# Calculated distance to the site's neighbours and gap between filled and empty levels for phosphorus-doped crystals that contain arsenic

Below you will find 11 phosphorus-doped crystals that contain arsenic, each with its distance to the site's neighbours and gap between filled and empty levels as calculated in VASP with PBEsol.

| crystal | crystal structure | defect | mean distance to neighbours (Å) | gap between filled and empty levels (eV) |
|---|---|---|---|---|
| GaIn4As5 | R3m | P-doped, cell of 40 atoms | 2.512 | 0.000 |
| Ga5BiAs4 | Imm2 | P-doped, cell of 30 atoms | 2.389 | 0.000 |
| SbAsTe2S | R3m | P-doped, cell of 35 atoms | 2.803 | 0.000 |
| Al2In3As5 | Cm | P-doped, cell of 30 atoms | 2.507 | 0.479 |
| AlBAs2 | I2_12_12_1 | P-doped, cell of 32 atoms | 2.022 | 0.739 |
| Al2Ga2SbAs3 | C2 | P-doped, cell of 32 atoms | 2.383 | 0.776 |
| Al3Ga4As7 | R3m | P-doped, cell of 42 atoms | 2.381 | 0.838 |
| Al3CuAs2Se2 | P-4m2 | P-doped, cell of 32 atoms | 2.380 | 0.977 |
| MgSiAs2 | I-42d | P-doped, cell of 32 atoms | 2.412 | 1.046 |
| Li2BiAsO6 | R3 | P-doped, cell of 40 atoms | 1.740 | 1.502 |
| BAsO4 | I-4 | P-doped, cell of 30 atoms | 1.543 | 4.567 |

As a rough guide, the crystals whose distance to the site's neighbours is larger are mostly the ones whose gap between filled and empty levels is smaller. Compare P-doped MgSiAs2 with P-doped AlBAs2: the distance to the site's neighbours is 2.412 Å for P-doped MgSiAs2 and 2.022 Å for P-doped AlBAs2, so P-doped MgSiAs2 has the larger distance to the site's neighbours. Even so, its gap between filled and empty levels of 1.046 eV is larger than the 0.739 eV of P-doped AlBAs2. P-doped SbAsTe2S has the largest distance to the site's neighbours in the table, at 2.803 Å. The smallest distance to the site's neighbours belongs to P-doped BAsO4, at 1.543 Å.